Below are the maximum atomic spin moments of 10 crystals of space group Pmm2. The values are results of PBEsol calculations carried out with GPAW. The mean atomic mass is not a result of the calculations. It follows directly from the chemical formula.

\begin{tabular}{lrr}
\hline
crystal & max. spin moment of an atom (μB) & mean atomic mass (u) \\
\hline
FeAg3 & 2.9 & 95 \\
ZrHfTi2Se8 & 0.3 & 83 \\
La4Mn3RuSi4 & 1.9 & 78 \\
Mn2FeNi4Pt & 3.0 & 74 \\
Co2NiPtSi2Ge2 & 0.5 & 72 \\
CoNi2Cu2Rh & 1.7 & 68 \\
Co11Rh & 1.7 & 63 \\
VMnPb2O6 & 3.2 & 62 \\
FeCo & 2.6 & 57 \\
Al6Co2Ni2CuPt & 0.5 & 55 \\
\hline
\end{tabular}

Of all crystals in the table, VMnPb2O6 has the largest maximum atomic spin moment, at 3.2 μB. ZrHfTi2Se8 has the smallest, at 0.3 μB. The values show no clear connection between maximum atomic spin moment and mean atomic mass. The 3 crystals that contain iron have a mean maximum atomic spin moment of 2.8 μB. For the others, the mean is 1.4 μB.